The volume per atom and longitudinal speed of sound of crystals that contain oxygen

Using MACE with MACE-MPA-0+D3(BJ), the volume per atom and longitudinal speed of sound were calculated for 16 crystals that contain oxygen, and the table below gives the values.

```
crystal             volume per atom (Å³)  longitudinal speed of sound (km/s)
TiSiO4 (I4_1md)                     9.15                              10.291
Li3NO4 (Pnma)                       9.18                               7.195
AlInO3 (R-3c)                      10.04                               6.481
MgTiO3 (R3c)                       10.34                               8.383
TiO2 (rutile)                      10.48                               8.995
MgSiO3 (R-3c)                      10.59                               7.637
BaHfAl2O6 (P4/mmm)                 10.62                               6.570
Li2TaNbO6 (R-3)                    10.78                               6.827
HfSi2SnO8 (I-4m2)                  10.82                               7.457
SiTeO4 (Cmmm)                      10.99                               7.689
AlGaBi2O6 (R-3)                    11.49                               5.084
La2ScAlO6 (R-3)                    12.00                               6.829
SrCaHf2O6 (Cmmm)                   13.35                               6.400
LaAlCu2O4 (C2/m)                   13.60                               5.665
La2SeO6 (C2/c)                     14.34                               5.399
Al4As3PO16 (I-4)                   16.25                               4.112
```

On the whole, a higher longitudinal speed of sound goes with a smaller volume per atom in this table. Compared with AlInO3, SiTeO4 has the higher longitudinal speed of sound (7.689 km/s against 6.481 km/s). Even so, its volume per atom is larger: 10.99 Å³ against 10.04 Å³. For AlInO3, the longitudinal speed of sound is 6.481 km/s and the volume per atom is 10.04 Å³. For SrCaHf2O6, the longitudinal speed of sound is nearly the same at 6.400 km/s, while the volume per atom is clearly different at 13.35 Å³. Among these crystals, the highest longitudinal speed of sound belongs to TiSiO4 (10.291 km/s) and the lowest longitudinal speed of sound to Al4As3PO16 (4.112 km/s). Taken on their own, the 3 crystals that contain titanium give a mean longitudinal speed of sound of 9.223 km/s, against 6.411 km/s for the rest. Calculations of this kind do not show whether all of these crystals can be made, and some of them exist only on paper.